## Results for crystals that contain hafnium: Poisson's ratio and bulk modulus

Here the calculated Poisson's ratio and bulk modulus are shown for 10 crystals that contain hafnium. The values come from SevenNet-l3i5+D3(BJ) calculations carried out in SevenNet.

| crystal | structure | Poisson's ratio | bulk modulus (GPa) |
|---|---|---|---|
| ZrHf3O8 | C222 | 0.40 | 186 |
| HfCd4SiO8 | P2/m | 0.36 | 155 |
| HfZnO3 | C2/m | 0.34 | 128 |
| Ba2Hf7Se16 | R-3 | 0.32 | 62 |
| HfO2 | fluorite | 0.31 | 259 |
| RbHf2AlSO5 | Pmmm | 0.28 | 131 |
| HfSn2Se4S2 | Cm | 0.27 | 32 |
| HfSe2 | CdI2 type | 0.26 | 39 |
| HfS2 | P6_3mc | 0.25 | 42 |
| Hf3TiS8 | P2/m | 0.23 | 45 |

At 259 GPa, the bulk modulus of HfO2 is the highest in this set, while HfSn2Se4S2 has the lowest bulk modulus, 32 GPa. As a general tendency, the Poisson's ratio and the bulk modulus rise together: crystals whose Poisson's ratio is higher usually have a higher bulk modulus.

One exception is HfSn2Se4S2 compared with Hf3TiS8: its Poisson's ratio is higher, 0.27 against 0.23, but its bulk modulus of 32 GPa is lower than the 45 GPa of Hf3TiS8. The comparison of HfCd4SiO8 with HfO2 gives a further exception. Although HfCd4SiO8 reaches a higher Poisson's ratio of 0.36, compared with 0.31 for HfO2, its bulk modulus (155 GPa) is lower than that of HfO2 (259 GPa).